Crystals that contain tungsten: bulk modulus and volume per atom

Calculated values of bulk modulus and volume per atom are given for 6 crystals that contain tungsten. The calculations used r2SCAN in VASP 6.6.1.

| crystal | structure | bulk modulus (GPa) | volume per atom (Å³) |
|---|---|---|---|
| TaW2B6 | R-3m | 317.2 | 8.935 |
| NbW2 | cubic Laves | 257.8 | 17.468 |
| V2W | cubic Laves | 248.5 | 14.098 |
| ZrW2 | cubic Laves | 224.2 | 18.550 |
| WSiGe | I4mm | 211.4 | 14.198 |
| Ba2MnWO6 | Fm-3m | 137.1 | 13.854 |

Of all the entries, ZrW2 has the largest volume per atom, at 18.550 Å³. The smallest volume per atom, 8.935 Å³, is found for TaW2B6. No clear link between the volume per atom and the bulk modulus appears in these data.